**Table of electron affinity, ionisation energy, band gap and surface energy for films that contain hydrogen**

Here are 11 films that contain hydrogen. The columns show electron affinity, ionisation energy, band gap and surface energy. These are calculated values. The method is PBEsol, and the program is GPAW.

\begin{tabular}{lrrrrrr}
\hline
crystal & crystal structure & film & electron affinity (eV) & ionisation energy (eV) & band gap (eV) & surface energy (J/m²) \\
\hline
SrHBr(100) & P4/nmm & 8.4 Å & 1.5 & 5.236 & 3.704 & 0.49 \\
H4BrN(110) & P-43m & 11.2 Å & 1.8 & 5.641 & 3.830 & 0.19 \\
Ca3H2I4(100) & I4/mmm & 4.5 Å & 3.7 & 6.176 & 2.473 & 0.23 \\
Ca2HN(10-10) & P-3m1 & 9.0 Å & 1.3 & 2.576 & 1.300 & 0.84 \\
RbH(110) & rock salt & 10.5 Å & 1.0 & 3.139 & 2.125 & 0.28 \\
K4NiPtH4(110) & P4/mmm & 11.4 Å & 2.1 & 2.364 & 0.261 & 0.23 \\
Rb2CaH4(001) & I4/mmm & 14.6 Å & 1.0 & 4.029 & 3.022 & 0.14 \\
K2PtH4(100) & I4/mmm & 14.2 Å & 2.5 & 4.973 & 2.440 & 0.25 \\
Ca2OsH6(111) & Fm-3m & 12.4 Å & 1.2 & 3.897 & 2.694 & 0.59 \\
NaH(001) & rock salt & 14.3 Å & 0.9 & 4.148 & 3.233 & 0.23 \\
BaTlSiH(11-20) & P3m1 & 9.0 Å & 3.3 & 3.787 & 0.444 & 0.72 \\
\hline
\end{tabular}

The ionisation energy and the band gap tend to rise together. A higher ionisation energy usually comes with a larger band gap. Some crystals may not follow. An exception is Ca3H2I4(100) compared with NaH(001). Its ionisation energy is higher: 6.176 eV versus 4.148 eV. Its band gap is smaller: 2.473 eV versus 3.233 eV. The same kind of exception appears with K2PtH4(100) and Rb2CaH4(001). K2PtH4(100) has the higher ionisation energy of the two. It has 4.973 eV, and Rb2CaH4(001) has 4.029 eV. The band gap of K2PtH4(100) is nonetheless smaller. K2PtH4(100) has 2.440 eV, and Rb2CaH4(001) has 3.022 eV. The top value of the band gap belongs to H4BrN(110): 3.830 eV. The bottom value belongs to K4NiPtH4(110): 0.261 eV.